## Minimum direct gaps in crystals of space group Cm that contain germanium

For 9 crystals of space group Cm that contain germanium I computed the minimum direct gaps using PBE as implemented in CP2K. The values are collected below. The crystal structures were relaxed beforehand with PBEsol, not with the method used here. Unlike the other columns, the mean atomic mass needs no calculation, since the formula fixes it.

| crystal | minimum direct gap (eV) | mean atomic mass (u) |
|---|---|---|
| ScGe2Sb3Te4Se4 | 0.18 | 98.7 |
| Si3Ge3Sn2 | 0.21 | 67.4 |
| SiGe3 | 0.44 | 61.5 |
| Ge3Te2S | 0.48 | 84.2 |
| Si7Ge5 | 0.92 | 46.6 |
| Mg2GeSnO4 | 2.19 | 38.0 |
| Ti3GeO8 | 2.59 | 28.7 |
| Zr3GeO8 | 3.86 | 39.5 |
| Hf3GeO8 | 3.90 | 61.3 |

Where the minimum direct gap is larger, the mean atomic mass tends to be lower, with some exceptions. An exception I find is Hf3GeO8, whose minimum direct gap (3.90 eV) is larger than that of Mg2GeSnO4 (2.19 eV) while its mean atomic mass (61.3 u) is higher than that of Mg2GeSnO4 (38.0 u). In the series Ti3GeO8 2.59 eV, Zr3GeO8 3.86 eV, Hf3GeO8 3.90 eV, where only one element changes down its group, the minimum direct gap increases every time. Of all entries, Hf3GeO8 comes out with the largest minimum direct gap (3.90 eV), while ScGe2Sb3Te4Se4 has the smallest (0.18 eV).